### Calculated longitudinal speed of sound and mean nearest-neighbour distance for crystals of space group P2/m

This page collects calculated longitudinal speed of sound and mean nearest-neighbour distance for 9 crystals of space group P2/m. The calculations used PET-OMat-S in UPET.

```
crystal       longitudinal speed of sound (km/s)  mean nearest-neighbour distance (Å)
Ag2Au2Pt                                   3.363                                 2.87
CuAu3Sn4                                   3.162                                 2.77
Sc4FeCo3Rh4                                5.198                                 2.58
Al5Co                                      6.580                                 2.62
Ba2Mg3Hf2Co2                               3.309                                 2.82
ZrHfTi2N4                                  7.367                                 2.19
V4GeSn3                                    4.350                                 2.59
Co3AuSn4                                   4.038                                 2.58
Y4Sc3GaN8                                  7.453                                 2.30
```

Of all entries, Ag2Au2Pt has the largest mean nearest-neighbour distance, 2.87 Å. ZrHfTi2N4 has the smallest one, 2.19 Å. The longitudinal speed of sound and the mean nearest-neighbour distance tend to move in opposite directions. Compare Al5Co (longitudinal speed of sound 6.580 km/s, mean nearest-neighbour distance 2.62 Å) with Co3AuSn4 (longitudinal speed of sound 4.038 km/s, mean nearest-neighbour distance 2.58 Å). Here the crystal with the higher longitudinal speed of sound has the larger mean nearest-neighbour distance.